### Point defects in crystals that contain caesium, with calculated density of states near the Fermi level and outward shift of the neighbours

The table lists density of states near the Fermi level and outward shift of the neighbours for 6 point defects in crystals that contain caesium. All values were calculated with PBE in VASP 6.6.1.

| crystal | crystal structure | defect | DOS within 0.4 eV of the Fermi level (states/eV per atom) | mean outward shift of neighbours (Å) |
|---|---|---|---|---|
| CsRb | P4/mmm | Cs vacancy, cell of 31 atoms | 1.0 | -0.105 |
| Cs3Y3N2 | P-62m | Cs vacancy, cell of 23 atoms | 0.9 | 0.190 |
| CsFeSe2 | Immm | Cs vacancy, cell of 31 atoms | 0.6 | -0.036 |
| CsOs2O6 | Fd-3m | Os vacancy, cell of 35 atoms | 0.5 | 0.162 |
| CsBaSb4 | Pm | Ba vacancy, cell of 35 atoms | 0.4 | -0.037 |
| CsTeSeO6 | Imma | Cs vacancy, cell of 35 atoms | 0.1 | -0.012 |

No clear trend connects outward shift of the neighbours with density of states near the Fermi level for these crystals. The Cs vacancy in Cs3Y3N2 has the largest outward shift of the neighbours in the table, 0.190 Å. The Cs vacancy in CsRb has the smallest outward shift of the neighbours, -0.105 Å.